Shear modulus, mean nearest-neighbour distance and maximum zone-centre phonon frequency without LO shift for crystals of space group Cmmm

For 15 crystals of space group Cmmm I ran SevenNet-l3i5 calculations in SevenNet. The table shows the resulting shear modulus, mean nearest-neighbour distance and maximum zone-centre phonon frequency without LO shift.

| crystal | shear modulus (GPa) | mean nearest-neighbour distance (Å) | max. phonon at Γ, no LO shift (cm⁻¹) |
|---|---|---|---|
| LuYMgGe2 | 34.1 | 2.753 | 224.9 |
| TiMo3 | 41.2 | 2.715 | 230.1 |
| RbBaFe4As4 | 28.3 | 2.551 | 273.9 |
| LaAl2Ni | 32.2 | 2.651 | 347.1 |
| MnAl4NiRu2 | 54.5 | 2.560 | 368.9 |
| LiInO2 | 18.8 | 2.021 | 528.1 |
| VRuO4 | 58.8 | 1.951 | 558.1 |
| TaNb3O8 | 67.8 | 2.022 | 606.0 |
| Ti3CrC2N2 | 148.9 | 2.103 | 670.3 |
| HfTi2NbO8 | 85.8 | 2.015 | 677.0 |
| HfTiTa2O8 | 80.1 | 2.030 | 683.3 |
| CrGeO4 | 90.3 | 1.901 | 716.8 |
| NbBiN2Cl2 | 39.4 | 2.261 | 741.2 |
| SnSiO4 | 122.0 | 1.849 | 800.2 |
| Hf2AlB2 | 91.3 | 2.242 | 884.1 |

As a rough trend, the entries with a higher shear modulus also have a higher maximum zone-centre phonon frequency without LO shift. It doesn't hold for every pair. For TiMo3 I get a shear modulus of 41.2 GPa and a maximum zone-centre phonon frequency without LO shift of 230.1 cm⁻¹, for LiInO2 a shear modulus of 18.8 GPa and a maximum zone-centre phonon frequency without LO shift of 528.1 cm⁻¹, so TiMo3 has the higher shear modulus but its maximum zone-centre phonon frequency without LO shift is lower. Taking only the 3 crystals that contain hafnium, the average maximum zone-centre phonon frequency without LO shift is 748.1 cm⁻¹. The remaining crystals average 505.5 cm⁻¹.